**Debye temperature and volume per atom of crystals of space group Cm**

I calculated the Debye temperature and volume per atom of 17 crystals of space group Cm with PET-OMAD-S, using UPET, and the table lists the results.

```
crystal       elastic Debye temperature (K)  volume per atom (Å³)
Cd3HgS4                               193.6                 24.88
Mg6Sb3As                              230.3                 24.53
AlGa2InSb3As                          239.5                 28.64
GaIn4BAs6                             261.4                 24.51
MgZn2CdSeS3                           278.4                 22.11
InTlN2                                290.1                 16.44
AlGaIn4AsP5                           309.9                 24.02
AlGa3InAs3P2                          323.7                 22.67
SiGe9                                 333.3                 22.45
AlGaIn2P4                             342.4                 22.69
TaWMo3                                343.1                 15.81
Si9SnC2                               358.3                 16.66
TaNbMo2As8                            391.3                 17.14
YAl2In3N6                             437.9                 13.97
Si11Sn                                475.3                 21.03
HfTaC2                                509.7                 11.50
Si4Ge2SnC3                            546.3                 15.09
```

I find the highest Debye temperature for Si4Ge2SnC3 and the lowest for Cd3HgS4, at 546.3 K and 193.6 K respectively. Where one crystal has a larger volume per atom than another, its Debye temperature is usually lower. Compare AlGaIn2P4 and InTlN2. Although the volume per atom of AlGaIn2P4 (22.69 Å³) is larger than that of InTlN2 (16.44 Å³), the Debye temperature of AlGaIn2P4 (342.4 K) is higher than that of InTlN2 (290.1 K).